Each of the 10 crystals that contain gallium in the table was calculated with PBE in Quantum ESPRESSO, and the rows give the resulting effective electron mass and minimum direct gap. All calculations start from structures that were relaxed earlier with PBEsol.

```json
[
  {"crystal": "AlGaIn2S6 (P1)", "electron mass (mₑ)": 0.258, "minimum direct gap (eV)": 1.52},
  {"crystal": "AlGaIn2Te6 (P1)", "electron mass (mₑ)": 0.167, "minimum direct gap (eV)": 0.64},
  {"crystal": "Sc5GaN6 (P-6m2)", "electron mass (mₑ)": 0.536, "minimum direct gap (eV)": 1.59},
  {"crystal": "GaAgTeSe (Cc)", "electron mass (mₑ)": 0.046, "minimum direct gap (eV)": 0.31},
  {"crystal": "LaGaO3 (cubic perovskite)", "electron mass (mₑ)": 0.581, "minimum direct gap (eV)": 3.66},
  {"crystal": "YGaN2 (R-3m)", "electron mass (mₑ)": 0.414, "minimum direct gap (eV)": 1.95},
  {"crystal": "GaNO4 (I-4)", "electron mass (mₑ)": 0.572, "minimum direct gap (eV)": 5.10},
  {"crystal": "Ga2InP3 (I-4m2)", "electron mass (mₑ)": 0.102, "minimum direct gap (eV)": 1.22},
  {"crystal": "AlGaO3 (Cm)", "electron mass (mₑ)": 0.414, "minimum direct gap (eV)": 3.21},
  {"crystal": "YScGaN3 (P3m1)", "electron mass (mₑ)": 0.362, "minimum direct gap (eV)": 1.80}
]
```

- The minimum direct gap and the effective electron mass move mostly in the same direction: a larger minimum direct gap usually goes with a larger effective electron mass.
- Compare YGaN2 with Sc5GaN6: although YGaN2 has the larger minimum direct gap, 1.95 eV as opposed to 1.59 eV, its effective electron mass (0.414 mₑ) is smaller than that of Sc5GaN6 (0.536 mₑ).
- The largest minimum direct gap in this set belongs to GaNO4 (5.10 eV) and the smallest to GaAgTeSe (0.31 eV).
- For the 3 crystals that contain oxygen, the minimum direct gap averages 3.99 eV. The others average 1.29 eV.